For 19 crystals of space group P6_3/mmc, the density and volume per atom listed here come from calculations with PBE, carried out in the unnamed plane-wave code. One column stands apart: the mean atomic mass is read off the formula, not obtained from the calculations. The volumes from PBE are generally slightly larger than measured values, and the densities slightly smaller as a result.

```
crystal	density (g/cm³)	mean atomic mass (u)	volume per atom (Å³)
Ba	3.6	137.3	64.1
W3I	12.6	169.6	22.4
Ir2Ru3	16.2	137.5	14.1
TaSi	8.3	104.5	20.9
InHgH3	4.3	63.7	24.3
NbI	6.5	109.9	28.3
KAlPb3	7.0	137.5	32.8
FeSi3	4.5	35.0	12.9
Al4Cu	3.7	34.3	15.6
V2Cd	7.1	71.4	16.7
Hf	13.1	178.5	22.7
TaHO2	9.2	53.5	9.7
VHg2	12.9	150.7	19.5
CsNi	2.5	95.8	64.3
NaTa2	10.4	128.3	20.4
NaF	2.7	21.0	13.1
Si3O	3.2	25.1	13.1
Ca3B	1.6	32.8	33.7
Sc	2.7	45.0	27.5
```

At one end of the range stands Ir2Ru3, whose density of 16.2 g/cm³ is the highest here. At the other end is Ca3B, with 1.6 g/cm³. As a rule, crystals with a higher mean atomic mass here also have a higher density, though the pattern is not without exceptions. The trend does not always hold. Ba has a higher mean atomic mass than TaHO2 (137.3 u against 53.5 u), yet its density is lower: 3.6 g/cm³ compared with 9.2 g/cm³. The lower density of Ba despite its heavier atoms follows from how much space they fill. Each atom takes up 64.1 Å³ on average, whereas in TaHO2 it is 9.7 Å³, and this difference decides the comparison. With a mean atomic mass of 137.3 u for Ba and 137.5 u for Ir2Ru3, the two crystals are nearly matched, but their density is not, at 3.6 g/cm³ and 16.2 g/cm³.